We calculated the minimum direct gaps of 12 crystals with the zinc-blende structure with G0W0@PBE, using ABINIT. The results are collected in the table. The crystal structures had been relaxed with PBEsol before these calculations. Unlike the other columns, the mean atomic mass followed directly from the formula.

| crystal | mean atomic mass (u) | minimum direct gap (eV) |
|---|---|---|
| BeSe | 44.0 | 5.65 |
| TiC | 29.9 | 0.69 |
| AlP | 29.0 | 4.09 |
| AlN | 20.5 | 5.58 |
| ZnTe | 96.5 | 2.06 |
| SiC | 20.0 | 5.60 |
| CuI | 95.2 | 1.88 |
| AlAs | 51.0 | 2.70 |
| MgS | 28.2 | 5.13 |
| MgO | 20.2 | 5.82 |
| BeS | 20.5 | 7.37 |
| MgSe | 51.6 | 4.06 |

At the top of the range for minimum direct gap was BeS with 7.37 eV. At the bottom was TiC with 0.69 eV. As a tendency, a larger minimum direct gap went with a lower mean atomic mass in this table. BeSe and MgS went against the tendency. The minimum direct gap was larger for BeSe (5.65 eV) than for MgS (5.13 eV), while the mean atomic mass of BeSe (44.0 u) was higher than that of MgS (28.2 u). We saw the same kind of deviation for MgSe and TiC. Here MgSe showed the larger minimum direct gap (4.06 eV, compared with 0.69 eV for TiC), but the mean atomic mass computed for MgSe, 51.6 u, was higher than the 29.9 u computed for TiC.